Crystals of space group P2/m that contain nitrogen compared by formation energy, lattice parameter b and lattice parameter a

We calculate the formation energy, lattice parameter b and lattice parameter a of 15 crystals of space group P2/m that contain nitrogen with PET-MAD-S 1.6, using UPET 0.3.1, and collect the results in the table below.

```
crystal	formation energy (eV/atom)	b (Å)	a (Å)
YSc4AlN6	-1.946	3.178	5.5252
Y2ScBN4	-0.967	3.057	5.8885
HfMo3N4	-0.794	2.931	4.9831
Sc5AlN6	-2.053	3.122	5.4227
Al5InN6	-1.121	2.936	5.1062
Nb6CN5	-1.088	3.120	5.4342
Ta6CN5	-0.991	3.110	5.4245
Sc2InBN4	-1.044	3.373	5.4047
Ta2Mo2CN	-0.549	3.033	4.8481
YAl5N6	-1.394	2.971	5.1803
V6CN5	-1.096	2.901	5.0078
La4H3N3	-1.216	3.993	6.1484
Y6ScInN8	-1.762	3.418	5.9299
ZrHfMo2N4	-1.070	3.003	5.0879
Y6ScAlN8	-1.847	3.364	5.8634
```

With 6.1484 Å, La4H3N3 tops the table in lattice parameter a, and Ta2Mo2CN comes last with 4.8481 Å. In most cases, the crystal with the larger lattice parameter b also has the larger lattice parameter a. Compared with Y2ScBN4, Sc2InBN4 has a larger lattice parameter b (3.373 Å against 3.057 Å) but a smaller lattice parameter a (5.4047 Å against 5.8885 Å), contrary to the trend. Crystals that contain molybdenum, 3 in number, reach a mean lattice parameter a of 4.9730 Å, while the others reach 5.5280 Å. Along V6CN5 5.0078 Å, Nb6CN5 5.4342 Å, Ta6CN5 5.4245 Å, one element descends its group, while the lattice parameter a follows no consistent direction.